**Fermi velocity and density of states near the Fermi level of crystals that contain palladium, a worked exercise**

Consider the following 19 crystals that contain palladium. Their Fermi velocity and density of states near the Fermi level were calculated using FLEUR MaX-R8.1 at the LDA level, and the results are given in the table. The crystal structures had been relaxed beforehand with PBE. Unlike the other columns, the mean atomic mass needs no calculation beyond the formula itself.

| crystal | structure | mean Fermi velocity (×10⁵ m/s) | mean atomic mass (u) | DOS within 0.2 eV of the Fermi level (states/eV per atom) |
|---|---|---|---|---|
| AuPdPtSn | F-43m | 8.831 | 154 | 0.43 |
| AgPd2Sn | F-43m | 8.700 | 110 | 0.42 |
| PdBi | NiAs type | 8.216 | 158 | 0.49 |
| Pd2SiGe | P4/mmm | 7.564 | 78 | 0.44 |
| NiPdSi | half-Heusler | 6.674 | 64 | 0.61 |
| Sc2PdPt | Heusler | 5.614 | 98 | 0.69 |
| MnPd2Sb | Heusler | 5.235 | 97 | 0.46 |
| ZrInAuPd | P4mm | 5.182 | 127 | 0.46 |
| TaPd | P4/nmm | 4.455 | 144 | 0.56 |
| MnPd | R-3m | 4.314 | 81 | 0.81 |
| Co2Pd | CdI2 type | 3.561 | 75 | 0.93 |
| CoNi2Pd | P4/mmm | 2.922 | 71 | 1.17 |
| Pd2Rh | CdI2 type | 2.832 | 105 | 2.02 |
| CoPdGe | P3m1 | 2.696 | 79 | 0.94 |
| NiPd | R-3m | 2.678 | 83 | 1.76 |
| CoNi2Pd | P-6m2 | 2.610 | 71 | 1.33 |
| Ni3Pd | R-3m | 2.398 | 71 | 1.79 |
| Ni2PdPt | Pmmm | 2.291 | 105 | 1.73 |
| CoNiPd2 | P4/mmm | 2.209 | 83 | 1.59 |

Crystals with a higher density of states near the Fermi level tend, on the whole, to have a lower Fermi velocity. This does not hold for every pair. Although the density of states near the Fermi level of Pd2Rh (2.02 states/eV per atom) is higher than that of CoNiPd2 (1.59 states/eV per atom), the Fermi velocity of Pd2Rh is higher: 2.832 ×10⁵ m/s against 2.209 ×10⁵ m/s. Comparing NiPdSi with ZrInAuPd gives another exception. Although NiPdSi has the higher density of states near the Fermi level, at 0.61 states/eV per atom against 0.46 states/eV per atom, its Fermi velocity of 6.674 ×10⁵ m/s is higher than the 5.182 ×10⁵ m/s found for ZrInAuPd. The highest density of states near the Fermi level in the table belongs to Pd2Rh, at 2.02 states/eV per atom, and the lowest to AgPd2Sn, at 0.42 states/eV per atom.